We begin with a table of 7 crystals of two elements, giving the formation energy and elastic constant C44 of each as calculated with RPBE in the program VASP.

```
crystal            formation energy (eV/atom)  C44 (GPa)
LiGa2 (fluorite)                        -0.02       5.60
GeTe (rock salt)                        -0.05      25.89
CrN (rock salt)                         -0.23     108.61
GaP (zinc blende)                       -0.41      62.06
CoSi2 (fluorite)                        -0.42      84.24
SnO2 (rutile)                           -1.50      80.61
HfN (rock salt)                         -1.56     113.01
```

The elastic constant C44 and the formation energy broadly move in opposite directions: the crystals with a higher elastic constant C44 are, for the most part, those with a lower formation energy. Compare CrN with SnO2: CrN has the higher elastic constant C44, 108.61 GPa as against 80.61 GPa, and yet its formation energy (-0.23 eV/atom) is higher than that of SnO2 (-1.50 eV/atom). The highest elastic constant C44 in the table belongs to HfN, at 113.01 GPa, and the lowest to LiGa2, at 5.60 GPa.